The shear modulus, maximum zone-centre phonon frequency without LO shift and band gap of 13 crystals that contain gallium fill the table below. None of these numbers is measured. CP2K computes them all with PBE+D3.

| crystal | shear modulus (GPa) | max. phonon at Γ, no LO shift (cm⁻¹) | band gap (eV) |
|---|---|---|---|
| GaBSbAs (R3m) | 57 | 597.2 | 0.717 |
| GaIn2Sb3 (P3m1) | 22 | 212.5 | 0.000 |
| Al2Ga3Sb3P2 (Imm2) | 36 | 417.2 | 0.318 |
| GaInAsN (P3m1) | 31 | 535.7 | 0.000 |
| GaN (zinc blende) | 102 | 529.9 | 1.557 |
| Li3Ga (Fm-3m) | 17 | 404.5 | 0.000 |
| AlGa2As2P (I-4m2) | 44 | 387.0 | 1.155 |
| Ga3In2As4P (R3m) | 34 | 346.0 | 0.000 |
| Al2Ga3Sb3N2 (Imm2) | 37 | 681.2 | 0.000 |
| GaInS2 (P6_3mc) | 22 | 318.2 | 0.814 |
| GaGeSn2 (Cm) | 19 | 188.0 | 0.000 |
| LuGa3O6 (Cm) | 56 | 710.3 | 2.111 |
| GaBP2 (R3m) | 81 | 726.0 | 0.436 |

- Between Li3Ga, at 17 GPa, and GaN, at 102 GPa, lie the shear moduli of all the other crystals.
- Crystals with a higher shear modulus mostly have a higher maximum zone-centre phonon frequency without LO shift as well.
- With a shear modulus of 44 GPa, AlGa2As2P outranks GaInAsN at 31 GPa. Its maximum zone-centre phonon frequency without LO shift, however, comes out lower: 387.0 cm⁻¹ for AlGa2As2P against 535.7 cm⁻¹ for GaInAsN.
- A further counterexample comes from GaN and Al2Ga3Sb3N2. GaN carries the higher shear modulus (102 GPa against 37 GPa), and still its maximum zone-centre phonon frequency without LO shift comes out lower, at 529.9 cm⁻¹ compared with 681.2 cm⁻¹ for Al2Ga3Sb3N2.
- On average, the shear modulus comes to 27 GPa for the 4 crystals that contain indium and to 50 GPa for the rest.

As a rule, band gaps calculated with PBE+D3 fall below measured band gaps.